## Crystals that contain germanium: electronic permittivity and Poisson's ratio

Below are electronic permittivity and Poisson's ratio for 8 crystals that contain germanium, as obtained from calculations with PBEsol in the unnamed code.

```
crystal       structure  electronic relative permittivity  Poisson's ratio
Cs4ZrGeCl12        R-3m                             3.031             0.27
SiGeN2O            P2_1                             3.742             0.19
HfGeO4             C2/m                             3.996             0.40
Zn4Si3GeO12          R3                             4.226             0.26
Li4Cd2GeSnS8         Pm                             5.120             0.33
Si2GeSn3N8           Pm                             5.539             0.34
Ge3SnS8              C2                             6.084             0.24
MgZnSiGeP4          I-4                            10.430             0.29
```

HfGeO4 has the highest Poisson's ratio, at 0.40. SiGeN2O has the lowest, at 0.19. Electronic permittivity and Poisson's ratio show no consistent connection in these data.